Below are band gap, formation energy and volume per atom of 13 crystals that contain tellurium, all computed with PBEsol using VASP 6.6.1.

```
crystal               band gap (eV)  formation energy (eV/atom)  volume per atom (Å³)
ZnHg3Te4 (Cm)                   0.0                     −0.1900                  32.8
Mg5Te4Se (I-4)                  2.3                     −0.8948                  31.8
Mg3ZnCd4Te5Se3 (Pm)             0.9                     −0.6231                  30.5
Mg2Zn2Te3Se (R3m)               0.6                     −0.6245                  29.0
MgZnCdTeSe2 (Cmc2_1)            1.1                     −0.7265                  27.4
Ag2HgSiTe3O (Cm)                0.2                     −0.3102                  27.4
Zn2GaCuTe4 (I-42m)              0.7                     −0.3157                  27.4
CdSn2TeSe2 (Imm2)               0.0                     −0.3747                  26.7
Zn4Cd6Te3SeS6 (P1)              0.7                     −0.5599                  25.2
AlAgTeS (C2)                    0.9                     −0.4806                  24.7
Cd5TeSe2S2 (R-3m)               0.0                     −0.4365                  22.2
Al2TeC (R3m)                    0.0                      0.0689                  19.0
In6TeO12 (R-3)                  1.2                     −1.5850                  12.4
```

A higher formation energy mostly goes with a smaller band gap. This does not hold for AlAgTeS and Mg2Zn2Te3Se. Although AlAgTeS has the higher formation energy (−0.4806 eV/atom against −0.6245 eV/atom), its band gap of 0.9 eV is larger than the 0.6 eV of Mg2Zn2Te3Se.